**Crystals of space group P4mm: calculated density, lattice parameter a and maximum zone-centre phonon frequency without LO shift**

For 6 crystals of space group P4mm, the density, lattice parameter a and maximum zone-centre phonon frequency without LO shift were determined by calculation. The method was AM05 and the code was VASP 6.6.1. The column for mean atomic mass is taken from the formula and is not a result of the calculations.

<table>
<tr><th>crystal</th><th>density (g/cm³)</th><th>a (Å)</th><th>max. phonon at Γ, no LO shift (cm⁻¹)</th><th>mean atomic mass (u)</th></tr>
<tr><td>TiTaW2</td><td>15.461</td><td>3.1476</td><td>283.62</td><td>149.12</td></tr>
<tr><td>TiTaMo2</td><td>10.992</td><td>3.1370</td><td>283.52</td><td>105.18</td></tr>
<tr><td>TiTaNb2</td><td>9.936</td><td>3.2660</td><td>233.66</td><td>103.66</td></tr>
<tr><td>SrTiO3</td><td>5.118</td><td>3.8962</td><td>544.38</td><td>36.70</td></tr>
<tr><td>CaZrO3</td><td>4.216</td><td>4.0278</td><td>591.29</td><td>35.86</td></tr>
<tr><td>MgTiO3</td><td>3.202</td><td>3.6926</td><td>825.68</td><td>24.03</td></tr>
</table>

Of the crystals considered, CaZrO3 has the largest lattice parameter a, at 4.0278 Å, whereas TiTaMo2 has the smallest, at 3.1370 Å. On the whole, the data show an inverse tendency, with a lower density mostly found alongside a larger lattice parameter a. One exception is TiTaW2 relative to TiTaMo2. The lattice parameter a is 3.1476 Å for TiTaW2 and 3.1370 Å for TiTaMo2, but the density of TiTaW2, 15.461 g/cm³, is higher than the 10.992 g/cm³ of TiTaMo2. A mean lattice parameter a of 3.1835 Å is obtained for the 3 crystals that contain tantalum, as opposed to 3.8722 Å for the rest of the set.